## Maximum shift of a host atom, density of states near the Fermi level and defect formation energy of point defects in crystals that contain gold

The table below lists the maximum shift of a host atom, density of states near the Fermi level and defect formation energy of 9 point defects in crystals that contain gold. All values were calculated with PBEsol in Quantum ESPRESSO.

| crystal | crystal structure | defect | max. shift of a host atom (Å) | DOS within 0.4 eV of the Fermi level (states/eV per atom) | defect formation energy (eV) |
|---|---|---|---|---|---|
| Ti3Au | Pm-3n | H interstitial, cell of 33 atoms | 0.1 | 1.01 | −0.745 |
| MnAu | CsCl type | Mn-on-Au antisite, cell of 32 atoms | 0.1 | 0.67 | 1.278 |
| AuPt | R-3m | Au-on-Pt antisite, cell of 32 atoms | 0.0 | 0.59 | 0.085 |
| HfAu2 | I4/mmm | Au-on-Hf antisite, cell of 27 atoms | 0.1 | 0.33 | 2.419 |
| Au2PbP2 | Cmcm | P-on-Au antisite (3-fold site), cell of 30 atoms | 0.1 | 0.32 | 0.976 |
| Ag3Au | P-6m2 | Ag vacancy (next to 9 Ag and 3 Au), cell of 35 atoms | 0.0 | 0.31 | 0.937 |
| AgAu2 | P-3m1 | O interstitial, cell of 28 atoms | 0.2 | 0.31 | 1.519 |
| Au | fcc | Au interstitial, cell of 28 atoms | 0.4 | 0.30 | 5.917 |
| InAuO2 | R-3m | O vacancy, cell of 27 atoms | 0.8 | 0.02 | 2.520 |

Among these crystals, the O vacancy in InAuO2 had the lowest density of states near the Fermi level (0.02 states/eV per atom) and the H interstitial in Ti3Au the highest (1.01 states/eV per atom). On the whole, the defect formation energy decreased as the density of states near the Fermi level increased, so that crystals with a higher density of states near the Fermi level mostly had a lower defect formation energy. A comparison of the Au-on-Hf antisite in HfAu2 and the Ag vacancy in Ag3Au gave a contrary result: the Au-on-Hf antisite in HfAu2 had a higher density of states near the Fermi level (0.33 states/eV per atom, against 0.31 states/eV per atom for the Ag vacancy in Ag3Au), but its defect formation energy was higher (2.419 eV, against 0.937 eV).